## Films with (11-20) faces that contain phosphorus compared by band gap, surface energy, ionisation energy and electron affinity

This table collects 16 films with (11-20) faces that contain phosphorus together with their band gap, surface energy, ionisation energy and electron affinity. The values come from calculations with PBE, run in VASP 6.6.1.

```
crystal,crystal structure,film,band gap (eV),surface energy (J/m²),ionisation energy (eV),electron affinity (eV)
AlGaPN(11-20),P3m1,7.0 Å,1.46,0.30,5.25,3.78
Al3GaPN3(11-20),P3m1,5.0 Å,1.14,1.11,5.14,4.00
GaBPN(11-20),R3m,6.4 Å,1.25,1.19,5.28,4.03
B2PN(11-20),P3m1,4.3 Å,0.20,0.44,5.41,5.22
Al3Ga2As2P3(11-20),R3m,4.0 Å,1.97,0.58,5.67,3.71
Al2InP3(11-20),P3m1,8.0 Å,1.46,0.71,5.59,4.13
Al5As3P2(11-20),R3m,6.0 Å,0.36,0.81,5.42,5.06
In2SbP(11-20),R3m,4.4 Å,1.45,0.30,5.08,3.63
GaInAsP(11-20),P3m1,6.2 Å,1.07,0.52,5.38,4.31
Ga3AsPN(11-20),P3m1,7.5 Å,0.97,0.30,5.27,4.30
Al4Bi2SbP(11-20),P3m1,8.7 Å,0.97,0.31,4.71,3.74
BaMg2P2(11-20),P-3m1,11.0 Å,1.20,0.73,3.94,2.74
GaP(11-20),wurtzite,11.6 Å,1.51,0.65,5.40,3.89
AlB2P3(11-20),P3m1,6.8 Å,0.70,0.86,5.38,4.68
InBPN(11-20),P3m1,6.8 Å,0.48,0.58,4.82,4.35
Al3AsP2(11-20),P3m1,3.9 Å,2.16,0.64,5.90,3.73
```

The electron affinity runs from 2.74 eV for BaMg2P2(11-20) up to 5.22 eV for B2PN(11-20). Crystals with a larger electron affinity mostly have a smaller band gap. Al2InP3(11-20) and Al4Bi2SbP(11-20) go against this. With 4.13 eV, Al2InP3(11-20) has the larger electron affinity (for Al4Bi2SbP(11-20) it is 3.74 eV), but the band gap of Al2InP3(11-20), 1.46 eV, is larger than that of Al4Bi2SbP(11-20), 0.97 eV. The electron affinity is almost equal for Al3Ga2As2P3(11-20) (3.71 eV) and Al4Bi2SbP(11-20) (3.74 eV). Their band gap, however, differs clearly, with 1.97 eV for Al3Ga2As2P3(11-20) and 0.97 eV for Al4Bi2SbP(11-20). The 4 crystals that contain boron have a mean electron affinity of 4.57 eV. For the others, the mean is 3.92 eV.